**A table of crystals of space group P3m1 with their volume per atom, maximum zone-centre phonon frequency without LO shift and minimum optical phonon frequency**

The table lists 20 crystals of space group P3m1 with their volume per atom, maximum zone-centre phonon frequency without LO shift and minimum optical phonon frequency, calculated with LDA in CP2K 2026.2.

| crystal | volume per atom (Å³) | max. phonon at Γ, no LO shift (cm⁻¹) | min. optical phonon at Γ (cm⁻¹) |
|---|---|---|---|
| Ga4SbAs2P | 22.939 | 355.12 | 42.3 |
| Ga2InAs3 | 24.017 | 262.87 | 44.2 |
| ZnPb2SeS2 | 22.513 | 245.74 | 42.6 |
| Al2Sb2AsP3 | 24.437 | 440.54 | −43.2 |
| Cd2TeS | 28.785 | 265.75 | 31.1 |
| TiSeS | 18.787 | 362.00 | 143.0 |
| CdPb2SeS2 | 23.628 | 236.49 | 52.0 |
| Zn2TeS | 22.894 | 311.98 | 47.5 |
| CuSbS2 | 21.034 | 344.36 | 21.5 |
| Ga3P2N | 16.793 | 585.73 | 70.9 |
| In3P2N | 21.499 | 507.19 | 44.8 |
| AlCuTe2 | 26.636 | 352.51 | 34.6 |
| In3SbAsP | 28.653 | 309.28 | 32.8 |
| GaInSeS | 24.208 | 315.49 | 19.8 |
| Al3P2N | 16.438 | 677.74 | 92.0 |
| MgCd2SeS2 | 24.742 | 345.76 | 33.5 |
| In4Te2SeS | 30.530 | 234.05 | 19.1 |
| ZnHgTeS | 25.800 | 302.18 | 30.1 |
| Hg3SeS2 | 25.874 | 281.03 | 20.1 |
| InAgS2 | 23.550 | 326.87 | 30.5 |

- The highest minimum optical phonon frequency belongs to TiSeS, at 143.0 cm⁻¹. The lowest belongs to Al2Sb2AsP3, at −43.2 cm⁻¹.
- A larger volume per atom tends to go with a lower minimum optical phonon frequency in this table.
- For Ga2InAs3 and CuSbS2, the volume per atom is 24.017 Å³ and 21.034 Å³, and the minimum optical phonon frequency is 44.2 cm⁻¹ and 21.5 cm⁻¹. Here the crystal with the larger volume per atom has the higher minimum optical phonon frequency, against the tendency.
- Another exception is Cd2TeS compared with Al2Sb2AsP3. Although Cd2TeS has the larger volume per atom, 28.785 Å³ against 24.437 Å³ for Al2Sb2AsP3, it has a higher minimum optical phonon frequency: 31.1 cm⁻¹ against −43.2 cm⁻¹.
- A mean minimum optical phonon frequency of 13.3 cm⁻¹ holds for the 4 crystals that contain antimony, against 47.2 cm⁻¹ for the rest.

With LDA, calculated volumes are usually slightly too small, and the densities correspondingly slightly too high. Negative numbers in the phonon table are not real frequencies but imaginary ones. Their presence shows that the crystal is unstable in this form.